Table of volume per atom, transverse speed of sound, elastic constant C44 and bulk modulus: crystals of space group P-3m1

Listed below are 12 crystals of space group P-3m1 with their volume per atom, transverse speed of sound, elastic constant C44 and bulk modulus. All values were calculated with MACE-MPA-0, using MACE 0.3.16.

| crystal | volume per atom (Å³) | transverse speed of sound (km/s) | C44 (GPa) | bulk modulus (GPa) |
|---|---|---|---|---|
| Ti2NbN3 | 9.96 | 4.7 | 197 | 270.5 |
| NiRh2 | 13.29 | 3.3 | 109 | 248.7 |
| Zr2SiN3 | 10.92 | 3.8 | 131 | 242.6 |
| Ce2TiO6 | 12.21 | 3.2 | 110 | 190.6 |
| W2TeO9 | 14.20 | 4.3 | 180 | 183.4 |
| ScCrAu2O4 | 13.40 | 2.3 | 30 | 129.0 |
| CoNiS2 | 13.08 | 1.7 | 8 | 114.8 |
| Au2PtSnO4 | 15.26 | 1.2 | 14 | 104.1 |
| ScAu2BiO4 | 16.18 | 1.7 | 18 | 98.9 |
| MgZn2P2 | 17.90 | 2.7 | 23 | 76.5 |
| Sc3Sb2S | 22.85 | 2.9 | 60 | 67.4 |
| Ba2Sr7 | 56.02 | 1.2 | 4 | 11.2 |

Ti2NbN3 has the highest elastic constant C44 in the table, at 197 GPa, and Ba2Sr7 the lowest, at 4 GPa. On the whole, the transverse speed of sound is higher where the elastic constant C44 is higher. Ce2TiO6 and NiRh2 are an exception. The elastic constant C44 of Ce2TiO6, 110 GPa, exceeds that of NiRh2, 109 GPa, yet the transverse speed of sound of Ce2TiO6 is lower: 3.2 km/s against 3.3 km/s. Mean elastic constant C44: 21 GPa for the 3 crystals that contain gold, 91 GPa for the rest.